**Computed lattice parameter a and formation energy of crystals of space group P4/nmm that contain arsenic**

For 12 crystals of space group P4/nmm that contain arsenic, the lattice parameter a and formation energy given here were computed with r2SCAN, using VASP. Mean atomic masses are listed for reference. They follow from the formulas rather than from the calculations.

| crystal | a (Å) | mean atomic mass (u) | formation energy (eV/atom) |
|---|---|---|---|
| NbSiAs | 3.5013 | 65 | -0.650 |
| BaCdAsF | 4.4270 | 86 | -2.103 |
| LiCoAs | 3.7079 | 47 | -0.502 |
| In2AsP | 3.9507 | 84 | -0.115 |
| BaZnAsF | 4.2323 | 74 | -2.130 |
| BaMgAsF | 4.3927 | 64 | -2.337 |
| SrZnAsF | 4.1021 | 62 | -2.124 |
| CaCuAs | 4.1656 | 60 | -0.857 |
| YCuAs2 | 3.8868 | 76 | -0.950 |
| MoSiAs | 3.4613 | 66 | -0.255 |
| BaHgAsF | 4.4852 | 108 | -1.922 |
| CaFeAsF | 3.8575 | 47 | -1.873 |

There is a broad tendency for the formation energy to move opposite to the lattice parameter a, so that a larger lattice parameter a mostly comes with a lower formation energy. Not every pair follows it, however. For In2AsP the lattice parameter a is 3.9507 Å and for NbSiAs it is 3.5013 Å, so In2AsP has the larger lattice parameter a, but its formation energy of -0.115 eV/atom is higher than the -0.650 eV/atom found for NbSiAs. BaHgAsF is also an exception when set beside BaZnAsF, because its lattice parameter a of 4.4852 Å is larger than the 4.2323 Å of BaZnAsF while its formation energy of -1.922 eV/atom is higher than the -2.130 eV/atom of BaZnAsF. Separating out the 4 crystals that contain barium gives a mean lattice parameter a of 4.3843 Å for that group and 3.8292 Å for the remainder. In the sequence BaZnAsF 4.2323 Å, BaCdAsF 4.4270 Å, BaHgAsF 4.4852 Å, only one element changes, descending its group, and the lattice parameter a goes up each time.